## Crystals of space group P-3m1 compared by volume per atom and density

Calculated values of volume per atom and density for 11 crystals of space group P-3m1 are collected in the table. The calculations used PBE in VASP. Unlike the other columns, the mean atomic mass comes from the formula, not from the calculations.

\begin{tabular}{lrrr}
\hline
crystal & mean atomic mass (u) & volume per atom (Å³) & density (g/cm³) \\
\hline
La2Pb & 162 & 39.5 & 6.80 \\
Si3Bi2Te3 & 111 & 29.1 & 6.31 \\
Ta2Bi2O & 159 & 22.3 & 11.84 \\
Mg8H & 22 & 20.4 & 1.77 \\
Hf2TiB2 & 85 & 15.2 & 9.29 \\
Cu3Mo2 & 77 & 13.9 & 9.11 \\
BaNa2MnP2O8 & 31 & 13.2 & 3.86 \\
MgCd5O6 & 57 & 13.0 & 7.25 \\
Al3B2P & 22 & 13.0 & 2.85 \\
Mg2SiN2 & 21 & 10.8 & 3.21 \\
Ni2C3 & 31 & 8.2 & 6.18 \\
\hline
\end{tabular}

In most cases, the mean atomic mass is higher where the volume per atom is larger. Mg8H runs against this: its volume per atom is larger than that of MgCd5O6 (20.4 Å³ against 13.0 Å³), yet its mean atomic mass, 22 u, is lower than the 57 u of MgCd5O6. La2Pb shows the largest volume per atom here (39.5 Å³), Ni2C3 the smallest (8.2 Å³).